Here are 11 crystals of space group P4/nmm with their volume per atom, minimum direct gap and lattice parameter c. None of these numbers were measured. They come from SCAN calculations run in VASP.

| crystal | volume per atom (Å³) | minimum direct gap (eV) | c (Å) |
|---|---|---|---|
| LaZnPO | 17.957 | 0.89 | 8.9171 |
| RbMnSb | 31.462 | 0.99 | 8.5725 |
| LaTeCl | 28.679 | 0.99 | 8.3017 |
| KMnSb | 29.124 | 1.07 | 8.1616 |
| CsLiSe | 28.970 | 2.80 | 7.9292 |
| KLiSe | 24.228 | 3.23 | 7.2126 |
| BaClF | 23.146 | 5.95 | 7.2071 |
| SrClF | 19.659 | 6.49 | 6.9604 |
| KLiS | 21.393 | 3.79 | 6.9329 |
| LaClO | 19.460 | 4.65 | 6.9260 |
| CaClF | 17.039 | 6.30 | 6.8288 |

The minimum direct gap ranges from 0.89 eV for LaZnPO up to 6.49 eV for SrClF. Crystals with a larger minimum direct gap mostly have a smaller lattice parameter c. The rule is not strict, though. Not every crystal fits. BaClF has a larger minimum direct gap than KLiS, 5.95 eV against 3.79 eV. Yet its lattice parameter c is larger, 7.2071 Å against 6.9329 Å. Group the crystals by whether they contain fluorine. The 3 that do have a mean minimum direct gap of 6.25 eV. The others have 2.30 eV.